## A comparison of band gaps among crystals of three elements

For 16 crystals of three elements, the band gaps were calculated with G0W0@PBE using VASP 6.6.1, and the results are collected in the following table. The geometries were taken from an earlier relaxation with PBEsol. The mean atomic mass listed in the table is obtained from the formula, not from the calculations.

| crystal | structure | band gap (eV) | mean atomic mass (u) |
|---|---|---|---|
| CdTiO3 | Imma | 3.4 | 41.7 |
| ZrSiC2 | P3m1 | 1.5 | 35.8 |
| Mg2ZnO3 | Immm | 5.0 | 27.0 |
| Li9PN2 | R-3m | 1.6 | 10.1 |
| SrICl | half-Heusler | 6.3 | 83.3 |
| LiMgF3 | cubic perovskite | 9.9 | 17.6 |
| VInO4 | Cmcm | 5.2 | 38.3 |
| CsMgF3 | cubic perovskite | 10.6 | 42.8 |
| Na3SbSe4 | I-43m | 2.0 | 63.3 |
| ScAl3O6 | P-3m1 | 6.5 | 22.2 |
| Ga3As2P | P6_3mc | 1.5 | 65.0 |
| ZrTiO4 | Pc | 4.6 | 33.8 |
| ScBN2 | Pmc2_1 | 2.6 | 20.9 |
| MgGeN2 | R-3m | 3.7 | 31.2 |
| CaBe2P2 | P-3m1 | 1.6 | 24.0 |
| Ga3InP4 | P-4m2 | 2.0 | 56.0 |

Separating the table into the 4 crystals that contain magnesium and the rest gives mean values of the band gap of 7.3 eV and 3.2 eV respectively. The band gap and the mean atomic mass do not appear to be related in any consistent way for these crystals.